## Crystals that contain strontium, calculated longitudinal speed of sound, shear modulus and elastic constant C12

For 9 crystals that contain strontium, the longitudinal speed of sound, shear modulus and elastic constant C12 were computed at the PET-OMAD-S level in UPET and are listed here.

```
crystal    structure  longitudinal speed of sound (km/s)  shear modulus (GPa)  C12 (GPa)
SrCuP       P6_3/mmc                               5.122                 48.2         36
SrOs4Sb12       Im-3                               3.979                 42.9         52
SrAl2As2    P6_3/mmc                               5.242                 39.6         32
SrCuAgGe2      I-4m2                               4.208                 38.1         28
SrAl2Si2       P-3m1                               5.933                 35.2         37
SrCu2O2     I4_1/amd                               4.353                 23.7         34
SrAl2Ag2      I4/mmm                               4.047                 22.2         21
Sr6GaAs5    P6_3/mcm                               3.723                 19.4         15
SrCl2       fluorite                               4.183                 14.5         20
```

At the top of the range for elastic constant C12 was SrOs4Sb12 with 52 GPa. At the bottom was Sr6GaAs5 with 15 GPa. As a tendency, a higher shear modulus went with a higher elastic constant C12 in this table. An exception to this was found in SrAl2As2 compared with SrAl2Si2: 39.6 GPa against 35.2 GPa for the shear modulus, which is higher for SrAl2As2, but 32 GPa against 37 GPa for the elastic constant C12, which is lower for SrAl2As2.